Calculated defect formation energy and maximum shift of a host atom of point defects in crystals that contain aluminium

Listed are 17 point defects in crystals that contain aluminium together with their defect formation energy and maximum shift of a host atom. The numbers come from calculations with LDA, run in VASP.

\begin{tabular}{lrrrr}
\hline
crystal & crystal structure & defect & defect formation energy (eV) & max. shift of a host atom (Å) \\
\hline
Al2InSb3 & P3m1 & Sb-on-In antisite, cell of 24 atoms & 1.522 & 0.305 \\
Al2Ga3InN6 & Cm & N vacancy (site 5 of 6), cell of 35 atoms & 3.921 & 0.376 \\
Al2GaSbAs2 & P3m1 & Ga-on-Al antisite (next to 1 As and 3 Sb), cell of 24 atoms & 0.063 & 0.035 \\
NbCr2Al2MoC2 & P3m1 & Mo vacancy, cell of 31 atoms & 2.321 & 0.113 \\
MgAl2 & P-3m1 & Mg vacancy, cell of 26 atoms & 0.856 & 0.062 \\
AlGa2In2N5 & R3m & In vacancy (site 2 of 2), cell of 39 atoms & 3.485 & 0.119 \\
AlGaSbAs & Pm & Al vacancy (next to 3 As and 1 Sb), cell of 31 atoms & 2.854 & 0.569 \\
TiTaAl4 & Amm2 & Ta vacancy, cell of 35 atoms & 1.108 & 0.074 \\
GaAlSb2 & P3m1 & Ga-on-Sb antisite (site 6 of 6), cell of 36 atoms & 1.170 & 0.177 \\
Al2O3 & R-3 & H interstitial, cell of 41 atoms & 4.186 & 0.347 \\
Ta2NbAl9 & C2/m & Ta vacancy, cell of 35 atoms & 1.998 & 0.133 \\
Al3CoAu & P3m1 & Al vacancy (11-fold site), cell of 29 atoms & 2.334 & 0.398 \\
Al4GaAs5 & Imm2 & As vacancy (next to 3 Al and 1 Ga), cell of 29 atoms & 3.813 & 0.472 \\
Al5AsP4 & R3m & P vacancy (site 1 of 4), cell of 29 atoms & 4.213 & 0.369 \\
GaAlN2 & P3m1 & N-on-Al antisite, cell of 36 atoms & 9.143 & 0.191 \\
AlInAsP & Pmm2 & Al interstitial, cell of 33 atoms & 3.184 & 0.126 \\
Y2Sc3AlN6 & P3m1 & Y-on-Sc antisite (site 3 of 3), cell of 36 atoms & 0.658 & 0.095 \\
\hline
\end{tabular}

At 0.569 Å, the Al vacancy in AlGaSbAs tops the table in maximum shift of a host atom, while the Ga-on-Al antisite in Al2GaSbAs2 sits at the bottom with 0.035 Å. Crystals with a larger maximum shift of a host atom tend to have a higher defect formation energy as well, though the trend has exceptions. There are exceptions, the Al vacancy in AlGaSbAs among them. Its maximum shift of a host atom (0.569 Å) is larger than that of the N-on-Al antisite in GaAlN2 (0.191 Å), while its defect formation energy (2.854 eV) is lower than that of the N-on-Al antisite in GaAlN2 (9.143 eV). These are neutral defects. Any atom added or removed is taken from or given to the pure element.